Crystals that contain copper, with calculated transverse speed of sound, shear modulus and volume per atom

For 14 crystals that contain copper, the transverse speed of sound, shear modulus and volume per atom were calculated with PET-MAD-S 1.6 in UPET and collected in the table below.

```
crystal             transverse speed of sound (km/s)  shear modulus (GPa)  volume per atom (Å³)
CuAgBr2 (R3m)                                  0.855                  3.9                  25.9
Cu3AgBr4 (P-43m)                               1.105                  6.5                  24.3
CuCl (zinc blende)                             1.518                  9.9                  19.1
CuAgSn (I4/mmm)                                1.285                 14.4                  18.4
Cu2SeC2SN2 (Pm)                                2.194                 16.0                  18.1
InCuAg2Au (R3m)                                1.212                 16.4                  17.5
NaCu2SbS4 (I-42m)                              2.095                 16.8                  21.6
CuAuSn (R-3m)                                  1.286                 18.2                  19.1
Al3Ga3Cu2 (P-4m2)                              1.854                 20.2                  14.8
CuAu3Sn4 (P-3m1)                               1.432                 22.0                  21.8
InCu2Sb (P-6m2)                                1.796                 26.0                  18.7
InCu7 (Fm-3m)                                  2.420                 53.6                  12.7
AlCuAgIr (P3m1)                                2.461                 68.0                  14.4
Ta4Cu3 (P6/mmm)                                2.715                105.4                  15.2
```

The table showed a tendency for crystals of higher transverse speed of sound to have a higher shear modulus. Compared with CuAu3Sn4, Cu2SeC2SN2 had a higher transverse speed of sound, 2.194 km/s against 1.432 km/s, but a lower shear modulus, 16.0 GPa against 22.0 GPa, contrary to the tendency.